For 10 crystals that contain nitrogen, we calculated the quasiparticle mass enhancement, Sommerfeld coefficient and maximum lasting d-shell moment with PBEsol+DMFT, using w2dynamics, and the results are collected in the table below. Before these calculations, the structures had been relaxed with PBEsol. The DMFT results are for the paramagnetic state at 600 K. The mean atomic mass is included for reference and is obtained from the formula alone, not from the calculations.

| crystal | structure | mean atomic mass (u) | mass enhancement | Sommerfeld coefficient γ (mJ/(K²·mol of atoms)) | max. lasting moment of a d shell (μB) |
|---|---|---|---|---|---|
| HfTi3CN3 | Pm-3m | 47.02 | 1.142 | 0.94 | 0.08 |
| Nb2AlN | R-3m | 56.70 | 1.115 | 1.71 | 0.12 |
| TiTaNbN3 | Amm2 | 60.62 | 1.125 | 1.49 | 0.13 |
| InNi3N | Pm-3m | 60.98 | 1.304 | 0.79 | 0.01 |
| TaNbVN3 | Amm2 | 61.14 | 1.158 | 0.18 | 0.07 |
| HfNb3CN3 | Pm-3m | 63.91 | 1.095 | 1.26 | 0.11 |
| HfNbN2 | P6_3/mmc | 74.85 | 1.031 | 1.26 | 0.05 |
| WMoN2 | P3m1 | 76.95 | 1.070 | 1.50 | 0.12 |
| VW3CN3 | P3m1 | 82.06 | 1.045 | 1.04 | 0.12 |
| Ta3NbN2 | P3m1 | 110.63 | 1.026 | 0.82 | 0.00 |

The values of the quasiparticle mass enhancement span from 1.026, found for Ta3NbN2, to 1.304, found for InNi3N. As a rule, though not without exceptions, a larger quasiparticle mass enhancement goes along with a lower mean atomic mass in this set. The trend does not hold for TaNbVN3 and Nb2AlN. Although the quasiparticle mass enhancement of TaNbVN3, 1.158, is larger than that of Nb2AlN, 1.115, its mean atomic mass is higher, at 61.14 u against 56.70 u.